### Computed mean nearest-neighbour distance, formation energy and density of selected crystals that contain cadmium

This table reports calculated mean nearest-neighbour distance, formation energy and density for 13 crystals that contain cadmium. The calculations used PBEsol in Quantum ESPRESSO 7.5.

| crystal | structure | mean nearest-neighbour distance (Å) | formation energy (eV/atom) | density (g/cm³) |
|---|---|---|---|---|
| CdSeO3 | Pnma | 1.838 | -1.049 | 5.9 |
| Cr4CdFeS8 | F-43m | 2.347 | -0.630 | 4.2 |
| Mg2ZnCdSe4 | Pm | 2.512 | -0.896 | 4.4 |
| CdCo2SnO6 | R3 | 1.940 | -1.206 | 7.1 |
| Zn2CdS3 | I-4m2 | 2.358 | -0.745 | 4.5 |
| MgZn2CdO4 | P3m1 | 1.990 | -1.628 | 5.4 |
| Cd3Ag2 | P4/mmm | 2.883 | -0.052 | 9.9 |
| Cd3P2 | P4_2/nmc | 2.538 | -0.023 | 5.7 |
| NaCdBO3 | C2/c | 1.729 | -1.833 | 4.5 |
| CdTiO3 | R-3c | 2.009 | -2.314 | 6.3 |
| Mg2CdO3 | R3 | 2.005 | -2.094 | 4.4 |
| MgCd4Te2Se3 | R3m | 2.666 | -0.581 | 5.3 |
| Na2Cd2TeC | Pmm2 | 2.541 | 0.258 | 4.6 |

With 0.258 eV/atom, Na2Cd2TeC shows the highest formation energy of the crystals listed, whereas CdTiO3 shows the lowest formation energy, -2.314 eV/atom. In most cases, the formation energy is higher where the mean nearest-neighbour distance is larger. CdTiO3 and CdSeO3 run counter to this trend. The mean nearest-neighbour distance is 2.009 Å for CdTiO3 and 1.838 Å for CdSeO3, whereas the formation energy is -2.314 eV/atom and -1.049 eV/atom, so that the formation energy of CdTiO3 is lower despite its larger mean nearest-neighbour distance. Averaged over the 6 crystals that contain oxygen, the formation energy is -1.687 eV/atom. For the remaining crystals, the mean is -0.381 eV/atom.

Calculations of this kind do not establish whether all of these crystals can be made, and some of them exist only on paper.